# Densities of states near the Fermi level of crystals that contain boron

The densities of states near the Fermi level reported here for 13 crystals that contain boron are calculated values. I obtained them with PBE, as implemented in GPAW, and list them in the table. The mean atomic mass is given for reference and comes from the chemical formula, not from any calculation.

| crystal | mean atomic mass (u) | DOS within 0.2 eV of the Fermi level (states/eV per atom) |
|---|---|---|
| YInB2N4 (Pmm2) | 35 | 0.046 |
| In2BAs3 (P3m1) | 78 | 0.068 |
| FeMoB8 (C2/m) | 24 | 0.101 |
| LiAuSi2B2 (P-3m1) | 47 | 0.157 |
| TaB (rock salt) | 96 | 0.188 |
| ScVB4 (Pmmm) | 23 | 0.204 |
| AuB3As3 (Pm) | 65 | 0.234 |
| ScNbIr6B (F-43m) | 145 | 0.401 |
| Ti3NbB4 (Pm) | 35 | 0.467 |
| Mn2Pt3Ir3B2 (P4mm) | 129 | 0.503 |
| FeCoB2 (Pmc2_1) | 34 | 0.545 |
| MnFe2NiB2 (Fmm2) | 41 | 0.607 |
| Ti3AlB (Pm-3m) | 36 | 0.614 |

Across this set, the density of states near the Fermi level does not follow the mean atomic mass in any clear way.